For 14 crystals of space group Fm-3m, HSE06@PBE calculations in GPAW yield the minimum direct gaps shown in the table. The structures are relaxed with r2SCAN first and then used as they are. The formula alone sets the mean atomic mass, so this column is not a calculated result.

| crystal | mean atomic mass (u) | minimum direct gap (eV) |
|---|---|---|
| Li3As | 23.9 | 3.3 |
| Na2PtH6 | 27.5 | 5.3 |
| Rb2NaAlF6 | 33.5 | 9.5 |
| CaSnF6 | 34.1 | 8.0 |
| NaBiF6 | 43.2 | 5.2 |
| K2PbF6 | 44.4 | 5.5 |
| K2SnCl6 | 45.5 | 3.8 |
| Cs2PdCl6 | 65.0 | 2.7 |
| K2GeBr6 | 70.0 | 1.5 |
| KHf2BiO6 | 70.1 | 2.4 |
| Na2AgSbBr6 | 75.5 | 2.7 |
| Cs2YAgBr6 | 94.2 | 4.9 |
| Rb2TeI6 | 117.8 | 2.2 |
| Tl2TeI6 | 144.2 | 2.1 |

A larger minimum direct gap usually goes with a lower mean atomic mass in this set. Compare K2PbF6 and Li3As. The minimum direct gap of K2PbF6 is larger, 5.5 eV against 3.3 eV, yet its mean atomic mass of 44.4 u is higher than the 23.9 u of Li3As.

Cs2PdCl6 and Cs2YAgBr6 form another counterexample. Cs2YAgBr6 carries the larger minimum direct gap of the two, 4.9 eV to 2.7 eV, yet Cs2YAgBr6 ends up with a higher mean atomic mass, 94.2 u versus 65.0 u. Averaged over the 4 crystals that contain fluorine, the minimum direct gap is 7.0 eV. The other crystals average 3.1 eV.